A look at Fermi velocity and volume per atom across crystals that contain carbon

Here are 11 crystals that contain carbon, and for each one we've got the Fermi velocity and volume per atom, computed with PBEsol using VASP 6.6.1.

| crystal | structure | mean Fermi velocity (×10⁵ m/s) | volume per atom (Å³) |
|---|---|---|---|
| TaWCN | P4/mmm | 6.48 | 10.46 |
| Ti2CN | Pmm2 | 2.31 | 10.02 |
| Sc2C | CdI2 type | 2.11 | 17.59 |
| NbVC2 | R3m | 3.22 | 12.42 |
| MoBC | P-6m2 | 5.61 | 8.42 |
| TiTaC2 | P-4m2 | 5.49 | 13.33 |
| Sn3C | P3m1 | 6.05 | 23.05 |
| NbSnC2 | R3m | 4.36 | 15.03 |
| ZrNbC2 | P-3m1 | 5.03 | 12.46 |
| Ta2SiC | P4/mmm | 6.80 | 13.79 |
| TaAlSiC | R3m | 6.43 | 13.03 |

There's no obvious trend connecting volume per atom with Fermi velocity in these data. Of all the crystals listed, Sn3C comes out with the largest volume per atom, 23.05 Å³, while MoBC has the smallest, 8.42 Å³.